Formation energy and band gap calculated for crystals of space group C2/m that contain oxygen

In this example, 10 crystals of space group C2/m that contain oxygen are compared. Their formation energy and band gap were calculated with WC, using SIESTA.

```
crystal,formation energy (eV/atom),band gap (eV)
Y2ScAlO6,-3.5927,4.20
Ba2YTaO6,-3.3988,3.46
LuAlO3,-3.2435,4.15
Al2O3,-3.1675,4.47
TaAlO4,-3.0564,4.02
Ba2LaVO6,-3.0560,1.58
Ba4HfSnO8,-3.0429,3.11
NaSc2AuO4,-2.6219,2.40
LuInO3,-2.5554,2.27
GaIn2Cu3O6,-1.1909,0.38
```

The smallest band gap in this set, 0.38 eV, belongs to GaIn2Cu3O6, and the largest band gap, 4.47 eV, belongs to Al2O3. As a rule, crystals with a higher formation energy are seen to have a smaller band gap, although there are exceptions.

An exception to this tendency is formed by Al2O3 and Ba2YTaO6. The formation energy of Al2O3 is higher (-3.1675 eV/atom against -3.3988 eV/atom), yet its band gap (4.47 eV) is larger than that of Ba2YTaO6 (3.46 eV). Another exception is seen when NaSc2AuO4 is compared with Ba2LaVO6. Although the formation energy of NaSc2AuO4 is higher (-2.6219 eV/atom versus -3.0560 eV/atom), the band gap of NaSc2AuO4 is larger, with 2.40 eV against 1.58 eV. When the mean band gap is taken separately, 4.21 eV is obtained for the 4 crystals that contain aluminium and 2.20 eV for the others. If TaAlO4 is compared with Ba2LaVO6, almost equal values of formation energy are found, -3.0564 eV/atom and -3.0560 eV/atom. The band gap is clearly different, though: 4.02 eV and 1.58 eV.